**Band gap, electron affinity and surface energy of films with (11-20) faces**

The table lists the band gap, electron affinity and surface energy of 10 films with (11-20) faces, calculated with PBEsol in the unnamed plane-wave code.

| crystal | crystal structure | film | band gap (eV) | electron affinity (eV) | surface energy (J/m²) |
|---|---|---|---|---|---|
| NaLiCl2(11-20) | R-3m | 9.4 Å | 4.659 | 1.7 | 0.328 |
| Li2BrCl(11-20) | P3m1 | 8.0 Å | 5.299 | 1.9 | 0.196 |
| SrZnCdAs2(11-20) | P3m1 | 4.3 Å | 1.079 | 3.3 | 0.606 |
| Zn4HgTe2Se3(11-20) | R3m | 4.2 Å | 2.115 | 3.4 | 0.211 |
| ZnCdTe2(11-20) | P3m1 | 8.8 Å | 1.822 | 3.6 | 0.230 |
| CaFeSO(11-20) | P6_3mc | 3.7 Å | 0.372 | 3.6 | 0.739 |
| Al3In2Sb5(11-20) | R3m | 4.5 Å | 1.266 | 3.8 | 0.452 |
| MgCdS2(11-20) | P3m1 | 8.1 Å | 2.490 | 3.9 | 0.487 |
| ZnSnTeSe(11-20) | R3m | 6.1 Å | 0.216 | 4.3 | 0.381 |
| Ga3AlAs4(11-20) | R3m | 10.0 Å | 0.663 | 4.4 | 0.729 |

On the whole, the surface energy falls as the band gap rises. SrZnCdAs2(11-20) and ZnSnTeSe(11-20) run against this: SrZnCdAs2(11-20) has the larger band gap (1.079 eV against 0.216 eV), yet its surface energy is higher, 0.606 J/m² against 0.381 J/m². The surface energy of CaFeSO(11-20) is the highest in the table, at 0.739 J/m², and that of Li2BrCl(11-20) the lowest, at 0.196 J/m².